# Calculated density and volume per atom of crystals of space group Cm that contain silicon

Calculated density and volume per atom are given for 9 crystals of space group Cm that contain silicon, using PW91 as implemented in SIESTA. Mean atomic mass is derived from composition, not from the calculations.

| crystal | mean atomic mass (u) | density (g/cm³) | volume per atom (Å³) |
|---|---|---|---|
| Li4SiGeO6 | 18.7 | 2.916 | 10.7 |
| SiGe | 50.4 | 3.743 | 22.3 |
| Ni7IrSi8 | 51.7 | 6.771 | 12.7 |
| Zr4Si5Ge3 | 60.3 | 5.673 | 17.6 |
| Co2Ni4PtIrSi8 | 60.3 | 7.715 | 13.0 |
| Si5Ge5Sn2 | 61.7 | 4.172 | 24.6 |
| Zr2SiGe3 | 71.4 | 6.479 | 18.3 |
| SiSn | 73.4 | 4.322 | 28.2 |
| SiGe5Sn6 | 92.0 | 5.053 | 30.2 |

The largest volume per atom in the table belongs to SiGe5Sn6 (30.2 Å³), the smallest to Li4SiGeO6 (10.7 Å³). In general, mean atomic mass and volume per atom rise together in this set. For Co2Ni4PtIrSi8 and SiGe, the trend is reversed: 60.3 u against 50.4 u in mean atomic mass, but 13.0 Å³ against 22.3 Å³ in volume per atom, so the volume per atom of Co2Ni4PtIrSi8 is smaller.